For each of 9 point defects in crystals that contain bromine, the table gives substitution energy, distance to the site's neighbours and change in volume per atom. The values come from calculations with PBEsol, carried out in VASP.

| crystal | crystal structure | defect | substitution energy (eV) | mean distance to neighbours (Å) | change in volume (%) |
|---|---|---|---|---|---|
| InSnBrO3 | Pmmm | Sb-doped, cell of 24 atoms | 0.236 | 2.084 | 0.384 |
| Cu2SeBr | R3m | Cl-doped, cell of 28 atoms | −0.123 | 2.357 | −1.044 |
| Li6BrCl5 | P2/m | Te-doped, cell of 24 atoms | 4.033 | 2.751 | 5.064 |
| Na4PBr | R-3m | S-doped, cell of 24 atoms | 0.558 | 2.917 | −4.583 |
| LiCrPBr | P3m1 | Se-doped, cell of 36 atoms | 0.455 | 2.623 | −0.886 |
| CsCdBr3 | P6_3/mmc | Sb-doped, cell of 30 atoms | 2.565 | 2.908 | 1.890 |
| AgBr | rock salt | Hg-doped, cell of 32 atoms | 0.405 | 2.989 | 1.381 |
| LiH2BrO | Cmcm | I-doped, cell of 40 atoms | 0.653 | 2.412 | 2.700 |
| Y2AsBr3 | P4/mmm | Sn-doped, cell of 24 atoms | 1.088 | 3.062 | 2.377 |

Across the table, the change in volume per atom ranges from −4.583 % for S-doped Na4PBr to 5.064 % for Te-doped Li6BrCl5. Crystals with a larger change in volume per atom tend to have a higher substitution energy. Against the trend, Sb-doped InSnBrO3, although its change in volume per atom (0.384 %) is larger than that of S-doped Na4PBr (−4.583 %), has a substitution energy of 0.236 eV, which is lower than the 0.558 eV of S-doped Na4PBr. Change in volume per atom: 2.700 % (I-doped LiH2BrO) against 1.890 % (Sb-doped CsCdBr3). Substitution energy: 0.653 eV (I-doped LiH2BrO) against 2.565 eV (Sb-doped CsCdBr3). Here too the change in volume per atom of I-doped LiH2BrO is larger and its substitution energy is lower, contrary to the tendency.

The energies listed are for neutral defects, with the pure elements as the reservoir for exchanged atoms.